Here are calculated gap between filled and empty levels and maximum atomic spin moment for 10 point defects in crystals that contain oxygen. The calculations were done with PBEsol in CP2K.

```
crystal,crystal structure,defect,gap between filled and empty levels (eV),max. spin moment of an atom (μB)
HfTiO4,Pmc2_1,6.25% N,0.69,0.813
K2CdSe2O6,R-3m,12.5% Sr,0.46,0.729
Hf2SiGeO8,I-4,"F interstitial, cell of 25 atoms",0.41,0.397
CaNi2O4,I4_1/a,"Ni vacancy, cell of 27 atoms",0.17,0.720
HfSiO4,Cmmm,"Si vacancy, cell of 23 atoms",0.02,1.055
BaSb2O6,P-31m,"Hf-doped, cell of 27 atoms",0.02,0.149
SrHfTiPbO6,I-4,"V-doped, cell of 40 atoms",0.00,0.962
CrClO,–,"12.5% N, sheet",0.00,3.068
Na14Mn2O9,P-3,"As-doped, cell of 25 atoms",0.00,4.175
NiO,R-3m,"Rh-doped, cell of 28 atoms",0.00,1.314
```

I would not tell K2CdSe2O6 with 12.5% Sr and the Ni vacancy in CaNi2O4 apart by maximum atomic spin moment (0.729 μB and 0.720 μB), but their gap between filled and empty levels values, 0.46 eV and 0.17 eV, differ clearly. I see a general tendency for a larger maximum atomic spin moment to go with a smaller gap between filled and empty levels. One case against the trend: for HfTiO4 with 6.25% N the maximum atomic spin moment is 0.813 μB and the gap between filled and empty levels is 0.69 eV, for Hf-doped BaSb2O6 the maximum atomic spin moment is 0.149 μB and the gap between filled and empty levels is 0.02 eV. The larger maximum atomic spin moment here comes with the larger gap between filled and empty levels.